r2SCAN calculations in the unnamed plane-wave code give the minimum optical phonon frequency and density of the 8 crystals of four elements listed here.

| crystal | min. optical phonon at Γ (cm⁻¹) | density (g/cm³) |
|---|---|---|
| TiRu2MoN4 (P3m1) | −127 | 8.27 |
| BaSr2Hf3O9 (P-3m1) | −111 | 7.75 |
| CdHg2SeS2 (Cmc2_1) | 23 | 6.75 |
| La2Al2InSb (Imm2) | −43 | 5.79 |
| Al2InCuO4 (P-6m2) | 62 | 5.69 |
| MgZnCdTe3 (P3m1) | 29 | 4.98 |
| Si3Ge2SnC2 (P3m1) | 66 | 4.54 |
| LiGaSeS (I2_12_12_1) | 91 | 3.61 |

The density mostly falls as the minimum optical phonon frequency rises: a higher minimum optical phonon frequency tends to mean a lower density. Compare CdHg2SeS2 with La2Al2InSb: minimum optical phonon frequency 23 cm⁻¹ against −43 cm⁻¹, density 6.75 g/cm³ against 5.79 g/cm³. The minimum optical phonon frequency of CdHg2SeS2 is higher, and still its density is higher. TiRu2MoN4 has the highest density, 8.27 g/cm³, and LiGaSeS the lowest, 3.61 g/cm³.

Imaginary frequencies appear in the table with a negative sign. Each one means that the structure, as given, is not stable. Whether each of these crystals can actually be made is not shown by such calculations, and some are known only on paper.